This table covers 14 crystals with the rock-salt structure. Their elastic constant C12 and elastic constant C44 were calculated with WC using SIESTA.

```
crystal  C12 (GPa)  C44 (GPa)
NbN         146.90      78.23
ScS          33.08      36.71
AlN         160.47     318.88
NbC         126.68     172.03
LiH          11.36      50.91
MgO          75.51     141.07
CsH           2.40       6.36
PbTe          4.06      13.56
NiO         149.36      54.81
NaH          12.55      23.26
RbH           3.24       6.32
KH            6.35      10.14
ScN         104.36     171.05
LaS          25.14      24.29
```

A higher elastic constant C44 goes, on the whole, with a higher elastic constant C12. Compared with NiO, ScN has a higher elastic constant C44, 171.05 GPa against 54.81 GPa. Even so, its elastic constant C12 of 104.36 GPa is lower than that of NiO, 149.36 GPa. Averaged over the 3 crystals that contain nitrogen, the elastic constant C12 is 137.24 GPa, against 40.88 GPa for the rest.